**Computed density and formation energy of crystals of space group I4/mcm**

The table lists the density and formation energy of 9 crystals of space group I4/mcm, which we calculate with PET-OMAD-S in UPET.

| crystal | density (g/cm³) | formation energy (eV/atom) |
|---|---|---|
| Ta2Rh | 15.460 | −0.303 |
| Ta5Ge3 | 14.364 | −0.427 |
| AuPb2 | 13.356 | −0.072 |
| WSb2 | 11.524 | 0.296 |
| CuAg2 | 10.133 | 0.111 |
| TlAgI2 | 7.379 | −0.507 |
| InTlS2 | 6.422 | −0.519 |
| InAgI2 | 6.327 | −0.415 |
| Mg5Ge3H | 3.615 | −0.218 |

Among the crystals, Ta2Rh reaches the highest density with 15.460 g/cm³, while Mg5Ge3H shows the lowest density with 3.615 g/cm³. For these crystals, knowing the density tells us little about the formation energy.